**Single layers: effective electron mass and effective hole mass**

I ran GLLB-SC calculations in GPAW for 9 single layers, and the table gives the resulting effective electron mass and effective hole mass. Before these calculations, the structures were relaxed with a different method, PBE.

\begin{tabular}{lrr}
\hline
crystal & electron mass (mₑ) & hole mass (mₑ) \\
\hline
BiSb3S6 & 0.24 & 1.6 \\
MoTeSe & 0.59 & 0.8 \\
BiSbS3 & 0.21 & 0.8 \\
InI & 0.25 & 0.4 \\
Ga2NCl & 0.30 & 0.5 \\
Mg2SnSe6S & 0.62 & 0.7 \\
GaInS2 & 0.28 & 3.7 \\
GePb3TeSe2S & 0.16 & 0.3 \\
InS & 0.67 & 0.6 \\
\hline
\end{tabular}

At the upper end of the effective hole mass values is GaInS2 with 3.7 mₑ. At the lower end is GePb3TeSe2S with 0.3 mₑ. Comparing the effective electron mass with the effective hole mass across the table, no consistent relation emerges.